# Net spin moment per atom, mean nearest-neighbour distance and surface energy for a set of films that contain cobalt

Each row of the table below is one of 11 films that contain cobalt. The columns give the net spin moment per atom, mean nearest-neighbour distance and surface energy, which we calculated with PBE in VASP.

| crystal | crystal structure | film | net moment per atom (μB) | mean nearest-neighbour distance (Å) | surface energy (J/m²) |
|---|---|---|---|---|---|
| BaMnCoAs2(100) | I-4m2 | 6.0 Å | 0.73 | 2.55 | 0.9 |
| CoAg(11-20) | R-3m | 9.5 Å | 0.89 | 2.53 | 1.0 |
| CoCu2(110) | fluorite | 5.9 Å | 0.60 | 2.36 | 1.1 |
| CoRu2Sn(110) | Heusler | 8.8 Å | 0.78 | 2.57 | 1.6 |
| Co3Cu2(001) | Immm | 19.0 Å | 0.99 | 2.45 | 1.7 |
| CoPt(10-10) | R-3m | 4.7 Å | 1.17 | 2.48 | 1.9 |
| TiAlCo2(110) | P4/mmm | 4.2 Å | 0.00 | 2.42 | 1.9 |
| AlCo(010) | C2/m | 5.8 Å | 0.47 | 2.45 | 2.0 |
| Fe2CoNi(110) | Pmmm | 4.1 Å | 2.04 | 2.36 | 2.0 |
| Fe3Co2Ni(010) | Cmmm | 11.7 Å | 2.08 | 2.43 | 2.3 |
| CoNiB(110) | Fmmm | 5.4 Å | 0.36 | 2.03 | 2.5 |

The net spin moment per atom was largest for Fe3Co2Ni(010) at 2.08 μB and smallest for TiAlCo2(110) at 0.00 μB. We also compared the mean nearest-neighbour distance with the net spin moment per atom, but in this table the two showed no clear relation.